**Band gap, work function and surface energy of films that contain arsenic: calculated values**

The table below lists the band gap, work function and surface energy of 8 films that contain arsenic, as they were calculated with PBE in GPAW 26.7.0.

| crystal | crystal structure | film | band gap (eV) | work function (eV) | surface energy (J/m²) |
|---|---|---|---|---|---|
| SrAg4As2(10-11) | R-3m | 7.9 Å | 0.00 | 3.8 | 0.8 |
| RuAs2(100) | Pnnm | 8.2 Å | 0.00 | 4.8 | 1.9 |
| GaAlAs2(110) | P4/mmm | 13.4 Å | 0.00 | 4.7 | 0.4 |
| Y2GaSn2As(010) | Amm2 | 8.8 Å | 0.00 | 3.7 | 0.6 |
| Cu2As(001) | P4/nmm | 11.9 Å | 0.00 | 4.8 | 0.6 |
| CoAuAs2(11-20) | P-3m1 | 7.7 Å | 0.00 | 4.9 | 0.6 |
| NbAsP(100) | C2/m | 16.1 Å | 0.00 | 4.7 | 1.5 |
| SrPtAs(11-20) | P6_3/mmc | 8.6 Å | 0.00 | 3.6 | 0.9 |

The highest surface energy in the table was that of RuAs2(100), 1.9 J/m², and the lowest was that of GaAlAs2(110), 0.4 J/m². In this table, knowing the surface energy of a crystal said little about its work function.